CP2K calculations with PBE give the degree of spin polarisation near the Fermi level and maximum atomic spin moment listed here for 6 crystals that contain oxygen. Structures had been relaxed with PBEsol before these calculations. Mean atomic masses come from the formulas, not from the calculations.

| crystal | degree of spin polarisation (%) | mean atomic mass (u) | max. spin moment of an atom (μB) |
|---|---|---|---|
| VPb2SbO6 (P4/mmm) | 81.81 | 68 | 1.72 |
| VPb2AsO6 (P4/mmm) | 73.82 | 64 | 1.29 |
| Sr2RuPbO6 (I4/m) | 52.82 | 58 | 1.72 |
| La2ScTiO6 (R-3) | 99.90 | 47 | 0.83 |
| Mn3TeO6 (R3) | 71.34 | 39 | 4.72 |
| LiNiO2 (R-3m) | 100.00 | 24 | 0.80 |

Crystals with a larger maximum atomic spin moment mostly have a lower degree of spin polarisation near the Fermi level. An exception: VPb2SbO6 has a larger maximum atomic spin moment than VPb2AsO6 (1.72 μB against 1.29 μB), while its degree of spin polarisation near the Fermi level is higher (81.81 % against 73.82 %). Averaged over the 3 crystals that contain lead, the degree of spin polarisation near the Fermi level is 69.48 %. The remaining crystals average 90.41 %.